The table lists formation energy and volume per atom for 14 crystals that contain lanthanum, calculated with SevenNet-0 in SevenNet. Mean atomic masses come from the formulas, not from the calculations.

```
crystal	formation energy (eV/atom)	mean atomic mass (u)	volume per atom (Å³)
LaY2NbO7 (Cmcm)	-3.33	47.42	14.016
La2Sb (I4/mmm)	-0.92	133.19	32.885
La2Pd4AsP3 (Amm2)	-1.00	87.13	18.427
La6ZnInC2 (P4/mmm)	-0.28	103.77	28.378
LaSm (CsCl type)	0.05	144.63	35.620
La2ScAlO6 (P4/mbm)	-3.43	44.58	12.241
LaAu (Cmcm)	-0.83	167.94	28.209
LaCeCu2Sn2 (P-3m1)	-0.55	107.26	24.038
Ba2LaTaO6 (P4/mmm)	-2.94	69.05	16.870
LaCBrN2 (P2_1/m)	-1.24	51.77	17.230
Cs2LiLaF6 (Fm-3m)	-3.29	52.57	18.995
LaScAl2O6 (R32)	-3.23	33.38	10.496
La2AlBiO6 (C2/m)	-2.72	60.98	14.129
La2AgSi3Ge3 (Amm2)	-0.34	76.43	21.946
```

Formation energy ranges from -3.43 eV/atom for La2ScAlO6 to 0.05 eV/atom for LaSm. Crystals with a higher formation energy mostly have a larger volume per atom as well. The trend fails for La2AlBiO6 against Cs2LiLaF6. Formation energy: -2.72 eV/atom and -3.29 eV/atom. Volume per atom: 14.129 Å³ and 18.995 Å³. So La2AlBiO6 has the higher formation energy, yet its volume per atom is smaller. A further exception: La2AgSi3Ge3 has a higher formation energy than La2Sb, -0.34 eV/atom against -0.92 eV/atom, but its volume per atom is smaller, 21.946 Å³ against 32.885 Å³. Among the 5 crystals that contain oxygen, the mean formation energy is -3.13 eV/atom. Among the others it is -0.93 eV/atom.